**Results for crystals that contain iron: maximum atomic spin moment, density and volume per atom**

Below: maximum atomic spin moment, density and volume per atom for 9 crystals that contain iron, as calculated with PBEsol in the unnamed code. Unlike the other columns, the mean atomic mass followed directly from the formula.

| crystal | structure | max. spin moment of an atom (μB) | mean atomic mass (u) | density (g/cm³) | volume per atom (Å³) |
|---|---|---|---|---|---|
| GaFe2AgTe4 | Aem2 | 2.86 | 99.96 | 6.03 | 27.55 |
| FeCoPd | P3m1 | 2.70 | 73.73 | 9.90 | 12.37 |
| Fe2Ni2Ir | R-3m | 2.32 | 84.26 | 12.02 | 11.64 |
| MnFeSeS | R3m | 3.33 | 55.45 | 6.41 | 14.38 |
| FeCo2Ni2 | C2/m | 2.51 | 58.22 | 9.15 | 10.56 |
| GaFe2AgTe4 | P1 | 2.91 | 99.96 | 6.03 | 27.51 |
| Fe2Ni | C2/m | 2.44 | 56.79 | 8.69 | 10.85 |
| Fe2TeO6 | P4_2/mnm | 1.05 | 37.25 | 6.32 | 9.78 |
| Fe3Co2Pt3 | P-4m2 | 2.81 | 108.83 | 14.22 | 12.71 |

Crystals with a larger maximum atomic spin moment mostly had a larger volume per atom as well. Against this tendency, the volume per atom of MnFeSeS (14.38 Å³) was smaller than that of GaFe2AgTe4 (Aem2) (27.55 Å³), even though MnFeSeS had the larger maximum atomic spin moment (3.33 μB against 2.86 μB). At the top of the range for volume per atom stood GaFe2AgTe4 (Aem2) with 27.55 Å³, and at the bottom stood Fe2TeO6 with 9.78 Å³.